Computed values of shear modulus, heat capacity at 300 K, maximum zone-centre phonon frequency without LO shift and bulk modulus across crystals that contain palladium

Listed below are 9 crystals that contain palladium together with their shear modulus, heat capacity at 300 K, maximum zone-centre phonon frequency without LO shift and bulk modulus. Each value is the result of a PET-OMAD-S calculation performed in UPET.

```
crystal      structure  shear modulus (GPa)  isobaric heat capacity at 300 K (J/(K·mol of atoms))  max. phonon at Γ, no LO shift (cm⁻¹)  bulk modulus (GPa)
LuPd2Sn        Heusler                31.18                                                 25.70                                   131               120.4
In2Pd     antifluorite                20.22                                                 25.28                                   151                81.7
MgPdBi    half-Heusler                24.53                                                 24.78                                   203                75.1
AuPd3       Cu3Au type                39.98                                                 24.52                                   209               173.0
TiPd3       Cu3Au type                96.68                                                 24.40                                   210               188.6
Ca2AgPd2          Immm                24.82                                                 24.55                                   220                69.8
LiPd2Sn        Heusler                17.28                                                 23.79                                   358               116.0
LiPd         CsCl type                34.45                                                 22.12                                   388                82.2
BePd2           I4/mmm                71.11                                                 22.55                                   450               183.5
```

As a rule, the crystals whose shear modulus is higher are also those whose bulk modulus is higher. The tendency is not without exceptions. The tendency does not hold for Ca2AgPd2 and LiPd2Sn: with 24.82 GPa the shear modulus of Ca2AgPd2 is higher than the 17.28 GPa of LiPd2Sn, while the bulk modulus of Ca2AgPd2, 69.8 GPa, is lower than that of LiPd2Sn, 116.0 GPa. Of the crystals in the table, TiPd3 has the highest bulk modulus at 188.6 GPa, and Ca2AgPd2 the lowest at 69.8 GPa.